# Films with (001) faces: electron affinity, minimum direct gap and ionisation energy

I calculated the electron affinity, minimum direct gap and ionisation energy of 14 films with (001) faces with LDA. The program used was VASP. The results are collected in the table. The atomic positions and cells were relaxed with PBEsol beforehand.

| crystal | crystal structure | film | electron affinity (eV) | minimum direct gap (eV) | ionisation energy (eV) |
|---|---|---|---|---|---|
| AlPO4(001) | P2_1 | 13.4 Å | 3.612 | 4.55 | 8.1 |
| CaMgSi(001) | Pnma | 8.2 Å | 2.682 | 0.18 | 2.9 |
| Si3Ge2(001) | C2/m | 10.6 Å, H-capped | 3.846 | 1.19 | 5.0 |
| LiAlO2(001) | P4_12_12 | 11.0 Å | 2.818 | 3.83 | 6.6 |
| HfTiO4(001) | P2_1 | 15.1 Å | 2.292 | 2.49 | 4.8 |
| Ca3Mo3S4O8(001) | – | 8 Å, S at the surface | 5.074 | 1.60 | 6.7 |
| Ca3Mo3Se4O8(001) | – | 8 Å, Se at the surface | 5.008 | 0.92 | 5.9 |
| Ir2SbAsS2(001) | P2_1 | 17.7 Å | 4.811 | 0.55 | 5.2 |
| TiO2(001) | – | 14 Å, O at the surface | 4.370 | 2.70 | 6.9 |
| MgTa2O6(001) | P4_2/mnm | 9.2 Å | 5.384 | 2.49 | 7.9 |
| HfSe2(001) | P2_1/c | 16.2 Å | 4.779 | 0.93 | 5.6 |
| LiGaO2(001) | I4_1/amd | 4.3 Å | 5.240 | 1.29 | 6.1 |
| CaMoO4(001) | – | 8 Å, O at the surface | 4.456 | 3.30 | 7.8 |
| HfO2(001) | rutile | 8.0 Å | 2.424 | 3.17 | 5.6 |

In most cases, a higher ionisation energy goes with a larger minimum direct gap. The trend does not hold for Ca3Mo3Se4O8(001) and HfTiO4(001). Ca3Mo3Se4O8(001) has an ionisation energy of 5.9 eV, while HfTiO4(001) has 4.8 eV. However, Ca3Mo3Se4O8(001) has a minimum direct gap of 0.92 eV, which is smaller than the 2.49 eV of HfTiO4(001). Ca3Mo3S4O8(001) and HfO2(001) are another exception. Ca3Mo3S4O8(001) has the higher ionisation energy, with 6.7 eV against 5.6 eV. Still, its minimum direct gap of 1.60 eV is smaller than the 3.17 eV of HfO2(001).